Worked example: mean nearest-neighbour distance and surface energy of films with (10-10) faces

Here we look at 9 films with (10-10) faces. Their mean nearest-neighbour distance and surface energy, given in the table, come from calculations with MACE-MPA-0 carried out in MACE.

| crystal | crystal structure | film | mean nearest-neighbour distance (Å) | surface energy (J/m²) |
|---|---|---|---|---|
| LiC6(10-10) | P6/mmm | 7.5 Å | 1.49 | 3.72 |
| NiCu(10-10) | R-3m | 5.0 Å | 2.44 | 1.91 |
| GaN(10-10) | wurtzite | 11.2 Å | 1.91 | 1.50 |
| Sc2AlGa3N6(10-10) | P31m | 4.9 Å | 1.91 | 1.45 |
| CoNi2Si6(10-10) | P-3m1 | 6.5 Å | 2.30 | 1.43 |
| Ti2NCl(10-10) | P-3m1 | 10.5 Å | 2.16 | 0.67 |
| Pb(10-10) | hcp | 14.9 Å | 3.46 | 0.27 |
| CdS(10-10) | wurtzite | 3.6 Å | 2.49 | 0.23 |
| MnZnTe2(10-10) | P-3m1 | 14.2 Å | 2.82 | 0.19 |

The surface energy is highest for LiC6(10-10), at 3.72 J/m², and lowest for MnZnTe2(10-10), at 0.19 J/m². If we order the crystals by mean nearest-neighbour distance, the surface energy mostly decreases along the list, so a larger mean nearest-neighbour distance tends to come with a lower surface energy. NiCu(10-10) and Sc2AlGa3N6(10-10) go against this tendency. NiCu(10-10) has the larger mean nearest-neighbour distance (2.44 Å against 1.91 Å), yet its surface energy is higher: 1.91 J/m² against 1.45 J/m².